Computed with PBEsol (unnamed code): change in volume per atom and density of states near the Fermi level for 9 point defects in crystals that contain molybdenum.

| crystal | crystal structure | defect | change in volume (%) | DOS within 0.4 eV of the Fermi level (states/eV per atom) |
|---|---|---|---|---|
| CoRu6Mo3 | P3m1 | 11.1% Cr | -0.897 | 1.016 |
| Al3Ru4Mo | I4/mmm | Cu-doped, cell of 32 atoms | -0.083 | 0.371 |
| MoN | Amm2 | 6.25% W, −3% biaxial strain in the (10-10) plane | 0.056 | 0.512 |
| Co3Mo | P6_3/mmc | 16.7% W | 0.115 | 0.894 |
| HfMoCN | P3m1 | Zr-doped, cell of 36 atoms | 0.158 | 0.368 |
| Ti4MoN5 | C2/m | C-doped, cell of 30 atoms | 0.391 | 0.398 |
| VMoB4 | Pmmm | Ti-doped, cell of 24 atoms | 0.866 | 0.421 |
| W3MoSi4Ge4 | I4mm | 5% In | 1.005 | 0.205 |
| Al8Mo3 | C2/m | In-doped, cell of 33 atoms | 1.282 | 0.214 |

The density of states near the Fermi level ranges from 0.205 states/eV per atom for W3MoSi4Ge4 with 5% In to 1.016 states/eV per atom for CoRu6Mo3 with 11.1% Cr. The change in volume per atom and the density of states near the Fermi level tend to move in opposite directions: larger change in volume per atom, lower density of states near the Fermi level. Co3Mo with 16.7% W and Cu-doped Al3Ru4Mo go against this: Co3Mo with 16.7% W has the larger change in volume per atom (0.115 % vs -0.083 %), yet its density of states near the Fermi level is higher (0.894 states/eV per atom vs 0.371 states/eV per atom).